Results for point defects in crystals that contain tantalum: defect formation energy and density of states near the Fermi level

This brief records the defect formation energy and density of states near the Fermi level calculated for 13 point defects in crystals that contain tantalum. All values came from PBEsol calculations run in GPAW 26.7.0.

| crystal | crystal structure | defect | defect formation energy (eV) | DOS within 0.4 eV of the Fermi level (states/eV per atom) |
|---|---|---|---|---|
| TaCo2 | R-3m | Ta-on-Co antisite (site 1 of 2), +1% biaxial strain in the (111) plane, cell of 24 atoms | 1.532 | 1.3 |
| TaV4Mo | F-43m | Mo vacancy, cell of 23 atoms | 6.191 | 1.1 |
| Ta2Be | I4/mcm | Be-on-Ta antisite, cell of 24 atoms | 2.150 | 0.7 |
| TaWMo2N4 | P3m1 | N vacancy (next to 1 Mo and 3 Ta), cell of 31 atoms | 1.855 | 0.6 |
| TiTaNb2C2 | P3m1 | Ti vacancy, cell of 23 atoms | 5.034 | 0.6 |
| TaTeS | F-43m | Ta vacancy, cell of 23 atoms | 2.464 | 0.5 |
| TaNbCN | P3m1 | N vacancy, cell of 35 atoms | 3.606 | 0.5 |
| Ta3NbSi4C8 | I-4m2 | Si vacancy, cell of 31 atoms | 2.320 | 0.4 |
| ScTaH2 | Pmmm | C interstitial, cell of 33 atoms | 0.225 | 0.3 |
| TaSi5Ge6 | P-4m2 | Si-on-Ge antisite (site 1 of 3), cell of 24 atoms | -0.082 | 0.3 |
| Ti2Ta3C5 | C2/m | C vacancy (site 3 of 3), cell of 29 atoms | 0.661 | 0.3 |
| Ta2NbWC4 | P3m1 | Nb-on-Ta antisite (site 1 of 2), cell of 32 atoms | 0.023 | 0.3 |
| TaWCN | Pmm2 | N-on-C antisite, cell of 32 atoms | -1.021 | 0.1 |

The Ta-on-Co antisite in TaCo2 had the highest density of states near the Fermi level, at 1.3 states/eV per atom, and the N-on-C antisite in TaWCN the lowest, at 0.1 states/eV per atom. The defect formation energy mostly rose with the density of states near the Fermi level across the table. The Ta-on-Co antisite in TaCo2 and the N vacancy in TaNbCN went against this tendency. The Ta-on-Co antisite in TaCo2 had the higher density of states near the Fermi level (1.3 states/eV per atom against 0.5 states/eV per atom), yet its defect formation energy (1.532 eV) was lower than that of the N vacancy in TaNbCN (3.606 eV). The defect energies assumed neutral defects and exchange of atoms with the pure elements.